# Calculated density and volume per atom of crystals of space group P3m1

Calculated density and volume per atom are given for 16 crystals of space group P3m1. The calculations used LDA and were run in CP2K 2026.2. The mean atomic mass requires no calculation beyond the formula of each crystal.

```
crystal,density (g/cm³),volume per atom (Å³),mean atomic mass (u)
CaZn2O3,4.62,13.11,36.5
MgZnSeS,3.78,22.06,50.2
Al3Ga5As5N3,4.99,17.59,52.9
Zn3CdS4,4.53,20.01,54.6
Al8Sb3As4N,4.07,22.83,55.9
AlInAsP,4.36,23.58,61.9
GeSn6C5,6.95,16.82,70.4
Ga2InAs2P,5.21,23.10,72.5
Zr2Se3S,5.41,23.08,75.2
Ga8Sb3As4N,5.62,22.84,77.3
MgHg3S2O2,7.73,19.40,90.3
Mn5HgTe4Se2,5.57,28.43,95.3
Zr2Te3Se,6.40,27.86,107.4
MgPbTeSe,5.45,33.35,109.5
HgSnSb2Te5,7.39,29.97,133.4
Bi5AsTe3Se3,8.21,29.33,145.0
```

At the upper end of the volume per atom range is MgPbTeSe with 33.35 Å³. At the lower end is CaZn2O3 with 13.11 Å³. Crystals with a higher mean atomic mass tend to have a larger volume per atom as well, though not in every case. A counterexample is MgHg3S2O2 against AlInAsP: its mean atomic mass is higher (90.3 u against 61.9 u), but its volume per atom of 19.40 Å³ is smaller than the 23.58 Å³ of AlInAsP. Averaged over the 5 crystals that contain tellurium, the volume per atom is 29.79 Å³, against 20.40 Å³ for the remaining crystals.